For 6 point defects in crystals that contain arsenic I ran r2SCAN calculations in VASP 6.6.1. The table shows the resulting outward shift of the neighbours, gap between filled and empty levels and maximum shift of a host atom.

| crystal | crystal structure | defect | mean outward shift of neighbours (Å) | gap between filled and empty levels (eV) | max. shift of a host atom (Å) |
|---|---|---|---|---|---|
| Ga5Sb2As3 | R3m | Ga vacancy (site 5 of 5), cell of 29 atoms | -0.33 | 0.00 | 0.4 |
| AlGaIn2SbAs3 | Pm | As-on-In antisite (next to 2 As and 2 Sb), cell of 32 atoms | -0.02 | 0.00 | 0.1 |
| BaAgAs | P6_3/mmc | Ba vacancy, cell of 23 atoms | -0.03 | 0.00 | 0.1 |
| AlGaInAs3 | P3m1 | As-on-In antisite, cell of 24 atoms | 0.02 | 0.08 | 0.1 |
| AlGa2As3 | Cmc2_1 | Ga-on-Al antisite, cell of 24 atoms | 0.00 | 1.21 | 0.0 |
| AlInAsP | Cm | In-on-Al antisite (next to 1 As and 3 P), cell of 36 atoms | 0.15 | 1.55 | 0.1 |

As a rough trend, the entries with a larger outward shift of the neighbours also have a larger gap between filled and empty levels. One case that doesn't fit is the As-on-In antisite in AlGaInAs3 compared with the Ga-on-Al antisite in AlGa2As3. The outward shift of the neighbours of the As-on-In antisite in AlGaInAs3 is 0.02 Å and that of the Ga-on-Al antisite in AlGa2As3 is 0.00 Å, but the gap between filled and empty levels of the As-on-In antisite in AlGaInAs3 (0.08 eV) is smaller than the 1.21 eV of the Ga-on-Al antisite in AlGa2As3.